## Calculated lattice parameter a and elastic constant C13 for a set of crystals of space group R3

For each of 9 crystals of space group R3, we calculated the lattice parameter a and elastic constant C13 with PBE, using CP2K 2026.2.

```
crystal      a (Å)  C13 (GPa)
HfZn2GeO6   5.2029     115.24
Mg2HfGeO6   5.2120      71.17
Mg2ZrGeO6   5.2474      65.49
NaLiTa2O6   5.3050      62.12
Zn2GePbO6   5.3200      87.71
NaLiTaNbO6  5.3254      41.50
ScInO3      5.5105      68.29
Co3IrSi4    6.3953     153.50
CoNi3Sn4    7.2668      96.82
```

Across the table, the lattice parameter a does not follow the elastic constant C13 in any obvious way. Co3IrSi4 has the highest elastic constant C13 in the set, at 153.50 GPa, while the lowest elastic constant C13 belongs to NaLiTaNbO6, at 41.50 GPa.